# Computed minimum direct gap, volume per atom and density for crystals that contain oxygen

This table gives calculated values, not measured ones: the minimum direct gap, volume per atom and density of 7 crystals that contain oxygen, obtained with PBEsol+D3 in SIESTA.

| crystal | structure | minimum direct gap (eV) | volume per atom (Å³) | density (g/cm³) |
|---|---|---|---|---|
| NaIO4 | I4_1/a | 1.367 | 13.64 | 4.34 |
| K2Zn6O7 | P4_2/mnm | 0.837 | 12.80 | 5.04 |
| Zn3CdO4 | Cm | 0.407 | 12.68 | 6.10 |
| AlCuO2 | P6_3/mmc | 2.581 | 9.79 | 5.20 |
| SiGe3O8 | C2/m | 1.799 | 9.11 | 5.68 |
| SiGe3O8 | Immm | 1.910 | 9.09 | 5.69 |
| LiO | P-62m | 2.744 | 7.93 | 2.40 |

Zn3CdO4 marks the lower end of the minimum direct gap values with 0.407 eV, and LiO the upper end with 2.744 eV. Ranking the crystals by minimum direct gap and by volume per atom gives broadly opposite orders, with a larger minimum direct gap usually meaning a smaller volume per atom. Counter to this tendency, the volume per atom of NaIO4 (13.64 Å³) is larger than that of Zn3CdO4 (12.68 Å³), even though the minimum direct gap of NaIO4 is larger (1.367 eV vs 0.407 eV).